For 17 crystals of space group P-6m2, the table gives the c-axis product of resistivity and mean free path and Drude plasma energy as calculated with PBEsol in the unnamed plane-wave code. The column of mean atomic mass is derived from the formula rather than calculated.

```
crystal  c-axis product of resistivity and mean free path (×10⁻¹⁶ Ω m²)  mean atomic mass (u)  Drude plasma energy (eV)
CuRh3                                                               5.5                 93.07                     6.261
ZrTi                                                               26.0                 69.55                     3.142
TaNbB2                                                             24.6                 73.87                     2.658
InCuSn2                                                             9.9                103.95                     8.030
SrAlGe                                                             24.6                 62.41                     4.092
TiNbCu2                                                            11.1                 66.97                     4.575
NiAg3                                                              13.5                 95.58                     5.975
SrMgSi                                                             20.3                 46.67                     2.085
InCu2Ag                                                            10.3                 87.45                     7.878
TaRuGe                                                              6.1                118.22                     5.742
SrGeSn                                                             27.1                 92.99                     4.987
TaVB2                                                              22.3                 63.38                     2.561
LaAlGa                                                             24.0                 78.54                     3.703
W2SiC                                                              10.8                101.94                     4.216
AlCu3                                                               9.7                 54.41                     6.644
In3Ag                                                               9.0                113.08                     8.620
SrCdGe                                                             25.8                 90.89                     3.067
```

The c-axis product of resistivity and mean free path ranges from 5.5 ×10⁻¹⁶ Ω m² for CuRh3 to 27.1 ×10⁻¹⁶ Ω m² for SrGeSn. Where the c-axis product of resistivity and mean free path is larger, the Drude plasma energy is mostly lower. An exception is SrGeSn: its c-axis product of resistivity and mean free path is larger than that of SrMgSi (27.1 ×10⁻¹⁶ Ω m² against 20.3 ×10⁻¹⁶ Ω m²), yet its Drude plasma energy is higher (4.987 eV against 2.085 eV). The comparison of InCu2Ag with TaRuGe runs counter to the tendency as well: a larger c-axis product of resistivity and mean free path, 10.3 ×10⁻¹⁶ Ω m² as opposed to 6.1 ×10⁻¹⁶ Ω m², goes with a Drude plasma energy that is higher, 7.878 eV as opposed to 5.742 eV. A mean c-axis product of resistivity and mean free path of 24.5 ×10⁻¹⁶ Ω m² holds for the 4 crystals that contain strontium, and one of 14.1 ×10⁻¹⁶ Ω m² for the others.